Table of substitution energy, distance to the site's neighbours, change in volume per atom and density of states near the Fermi level for palladium-doped crystals

The values in the following table are substitution energy, distance to the site's neighbours, change in volume per atom and density of states near the Fermi level for 10 palladium-doped crystals, all computed with r2SCAN+rVV10 in the unnamed plane-wave code.

| crystal | crystal structure | defect | substitution energy (eV) | mean distance to neighbours (Å) | change in volume (%) | DOS within 0.4 eV of the Fermi level (states/eV per atom) |
|---|---|---|---|---|---|---|
| V3Cu2 | I4/mmm | Pd-doped, cell of 25 atoms | −0.67 | 2.726 | 1.1 | 0.74 |
| YGa5Co | P4/mmm | Pd-doped, cell of 28 atoms | −0.51 | 2.545 | 1.9 | 0.30 |
| Al8CoCuRu2 | P4/mmm | Pd-doped, cell of 48 atoms | 0.51 | 2.544 | 0.2 | 0.33 |
| SrNi2Ge | P6_3/mmc | Pd-doped, cell of 32 atoms | −0.39 | 2.533 | 1.0 | 0.56 |
| VPt3 | I4/mmm | Pd-doped, cell of 32 atoms | 0.12 | 2.739 | −0.1 | 0.83 |
| CuPt7 | Fm-3m | Pd-doped, cell of 32 atoms | 0.01 | 2.745 | −0.1 | 1.11 |
| Ti | hcp | Pd-doped, cell of 36 atoms | −0.75 | 2.880 | −0.7 | 1.14 |
| AlPt3 | I4/mcm | Pd-doped, cell of 32 atoms | 0.12 | 2.753 | 0.0 | 0.48 |
| Co4RuSi10 | Immm | Pd-doped, cell of 30 atoms | 0.40 | 2.465 | 2.2 | 0.33 |
| FeNi3 | Cu3Au type | Pd-doped, cell of 32 atoms | 0.83 | 2.530 | 1.1 | 0.64 |

In most pairs of crystals, the one with the larger change in volume per atom has the smaller distance to the site's neighbours. The tendency does not hold for Pd-doped V3Cu2 and Pd-doped Al8CoCuRu2. Although Pd-doped V3Cu2 has the larger change in volume per atom, 1.1 % compared with 0.2 %, its distance to the site's neighbours of 2.726 Å is larger than the 2.544 Å of Pd-doped Al8CoCuRu2. The largest distance to the site's neighbours in the table belongs to Pd-doped Ti (2.880 Å), the smallest to Pd-doped Co4RuSi10 (2.465 Å). The energies listed are for neutral defects, where atoms are exchanged with the pure elements.